## Crystals of three elements compared by band gap and volume per atom

The table below lists the band gap and volume per atom of 15 crystals of three elements, calculated with PBEsol+U in the unnamed code. Unlike the other columns, the mean atomic mass is not calculated but simply read off from the formula.

```
crystal            mean atomic mass (u)  band gap (eV)  volume per atom (Å³)
V4N3O (Pm-3m)                      32.7          0.000                   8.6
MgCuO2 (P-6m2)                     30.0          0.000                  10.9
TiWO5 (Amm2)                       44.5          0.000                  13.0
RbScO2 (P6_3/mmc)                  40.6          0.919                  16.2
ScAuO2 (P6_3/mmc)                  68.5          1.874                  13.5
SnSiO4 (Cmmm)                      35.1          2.110                   9.9
SrCeO3 (P3m1)                      55.1          2.313                  15.1
HfTiO4 (P2_1/c)                    48.4          2.472                  11.4
HfTiO4 (P-4m2)                     48.4          2.708                  10.3
ZrTi3O8 (I-42m)                    30.2          2.785                  10.2
SiGeO4 (Cmmm)                      27.5          3.050                   8.6
HfTiO4 (I4_1/a)                    48.4          3.518                  10.5
ZrHf3O8 (I-42m)                    62.9          4.394                  11.0
CaWO4 (I4_1/amd)                   48.0          4.401                  14.9
ZrSiO4 (F-43m)                     30.6          5.027                  23.3
```

In this table, the band gap and the volume per atom show no clear relation to each other. The 3 crystals that contain zirconium have a mean band gap of 4.069 eV, while the remaining ones average 1.947 eV.